### Minimum direct gaps of crystals of three elements

For 8 crystals of three elements, the minimum direct gaps were calculated with PBE using Elk 10.4.9, and the results are given below. Structures used here come from an earlier relaxation with r2SCAN. The mean atomic mass is not a calculated result but follows from the formula.

```
crystal                    mean atomic mass (u)  minimum direct gap (eV)
Ga2HgTe4 (I-4)                           121.49                    0.753
KBiO2 (R-3m)                              70.02                    1.768
BaCu2S2 (I4/mmm)                          65.71                    0.525
BaSnO3 (cubic perovskite)                 60.81                    1.292
LuNbO4 (P-4m2)                            55.31                    2.020
SrSnO3 (cubic perovskite)                 50.87                    2.199
BaTiO3 (R3m)                              46.64                    2.678
YScO3 (P3m1)                              36.37                    4.036
```

The minimum direct gap is largest for YScO3 (4.036 eV) and smallest for BaCu2S2 (0.525 eV). The mean atomic mass and the minimum direct gap tend to move in opposite directions: a higher mean atomic mass usually goes with a smaller minimum direct gap. Compare Ga2HgTe4 and BaCu2S2: the mean atomic mass is 121.49 u for Ga2HgTe4 and 65.71 u for BaCu2S2, while the minimum direct gap is 0.753 eV and 0.525 eV. So the crystal with the higher mean atomic mass here has the larger minimum direct gap.